The table lists volume per atom and density for 11 crystals of space group Cm that contain tin, calculated with PBE in GPAW.

```
crystal      volume per atom (Å³)  density (g/cm³)
Sn5Sb                      28.426             6.96
Si2Ge5Sn                   24.303             4.60
Ge2Sn2TeSe3                27.846             5.57
Si4GeSnC4                  13.342             4.38
Sn2Sb2Se5                  29.279             5.52
Si4Ge7Sn                   23.561             4.34
Ge7SnPb4                   30.811             6.54
Ge9Sn                      25.088             5.11
Si3Ge3Sn2                  25.336             4.42
Si3Ge3SnC                  20.163             4.46
Cu2SnS3                    20.831             4.54
```

Crystals with a larger volume per atom tend to have a higher density as well. Si4Ge7Sn and Si3Ge3SnC do not follow this tendency. Si4Ge7Sn has the larger volume per atom (23.561 Å³ against 20.163 Å³), but its density is lower (4.34 g/cm³ against 4.46 g/cm³). For the density, the mean atomic mass in u is divided by the volume per atom in Å³, and the quotient is multiplied by 1.6605 to obtain g/cm³. The volume per atom ranges from 13.342 Å³ for Si4GeSnC4 to 30.811 Å³ for Ge7SnPb4. Of the crystals listed, 5 contain silicon. Their mean volume per atom is 21.341 Å³, against 27.047 Å³ for the others.